# Calculated band gap and electron affinity for films that contain oxygen

I calculated the band gap and electron affinity of 14 films that contain oxygen with TASK, using VASP, and the table lists the results. The structures used here had been relaxed beforehand with HSE06, not with the method of the calculations themselves.

```
crystal        crystal structure    film  band gap (eV)  electron affinity (eV)
MgNiO3(0001)                 R-3   9.0 Å          1.682                     6.0
In2O3(11-20)                R-3c  11.0 Å          1.871                     4.8
SnO2(101)                 rutile   5.3 Å          2.074                     5.4
TaNO(100)                 P2_1/c  14.7 Å          2.470                     4.4
ScVO4(001)                I4_1/a  13.2 Å          3.237                     4.9
TiO2(101)               I4_1/amd  14.0 Å          3.323                     4.4
NbAlO4(010)             P2_12_12   4.9 Å          3.762                     2.9
ZnMoO4(001)                 P2/c   9.7 Å          3.965                     4.2
GaHO2(010)                  Pnma   7.4 Å          4.395                     2.4
MgGeO3(10-11)                R-3  16.4 Å          4.516                     1.5
ScTaO4(110)                 P2/c   7.3 Å          4.585                     2.3
ZrGeO4(101)               I4_1/a  13.3 Å          4.787                     1.4
GaSiO3(11-20)              P-31m   7.0 Å          4.876                     2.7
HfO2(101)               P4_2/nmc  14.6 Å          5.560                     1.3
```

No crystal here exceeds the band gap of HfO2(101), which is 5.560 eV, and none falls below that of MgNiO3(0001), which is 1.682 eV. On the whole, the band gap is smaller where the electron affinity is larger. Compare GaSiO3(11-20) and MgGeO3(10-11). Although the electron affinity of GaSiO3(11-20) (2.7 eV) is larger than that of MgGeO3(10-11) (1.5 eV), the band gap of GaSiO3(11-20) (4.876 eV) is larger than that of MgGeO3(10-11) (4.516 eV).